Table of minimum direct gap, ionisation energy and mean nearest-neighbour distance for films with (11-20) faces that contain phosphorus

I ran PBE calculations in GPAW for 13 films with (11-20) faces that contain phosphorus. The table gives their minimum direct gap, ionisation energy and mean nearest-neighbour distance.

| crystal | crystal structure | film | minimum direct gap (eV) | ionisation energy (eV) | mean nearest-neighbour distance (Å) |
|---|---|---|---|---|---|
| InP(11-20) | wurtzite | 6.3 Å | 1.48 | 5.49 | 2.547 |
| Al3InP4(11-20) | P3m1 | 5.9 Å | 1.28 | 5.68 | 2.373 |
| In2SbP(11-20) | P3m1 | 6.7 Å | 1.10 | 5.02 | 2.631 |
| In3As2P(11-20) | P3m1 | 8.6 Å | 0.93 | 5.01 | 2.604 |
| Li3P(11-20) | P6_3/mmc | 8.5 Å | 0.92 | 3.92 | 2.443 |
| B2SbP(11-20) | P3m1 | 6.9 Å | 0.87 | 4.81 | 1.991 |
| In4SbAsP2(11-20) | – | 9 Å, As at the surface | 0.83 | 4.99 | 2.627 |
| In4BiSbP2(11-20) | – | 9 Å, Bi at the surface | 0.81 | 4.62 | 2.644 |
| BaAl2P2(11-20) | P6_3/mmc | 7.9 Å | 0.76 | 3.21 | 2.493 |
| BP(11-20) | R-3m | 9.7 Å | 0.75 | 5.32 | 1.826 |
| K4ZnP2(11-20) | R-3m | 5.7 Å | 0.54 | 2.10 | 2.772 |
| CaCuP(11-20) | P6_3/mmc | 6.1 Å | 0.49 | 4.14 | 2.473 |
| Pb2PF(11-20) | R-3m | 8.3 Å | 0.42 | 4.03 | 2.512 |

For minimum direct gap, InP(11-20) is at the top with 1.48 eV. Pb2PF(11-20) is at the bottom with 0.42 eV. Crystals with a larger minimum direct gap mostly have a higher ionisation energy as well. It is a tendency, not a strict rule. Against this, Li3P(11-20) has a larger minimum direct gap than BP(11-20) (0.92 eV against 0.75 eV). Its ionisation energy, 3.92 eV, is lower than that of BP(11-20), 5.32 eV. With 0.76 eV and 0.75 eV, BaAl2P2(11-20) and BP(11-20) are close in minimum direct gap. In ionisation energy they are not, at 3.21 eV against 5.32 eV. Split the table by whether the crystals contain indium. The 6 that do average 1.07 eV in minimum direct gap, the others 0.68 eV.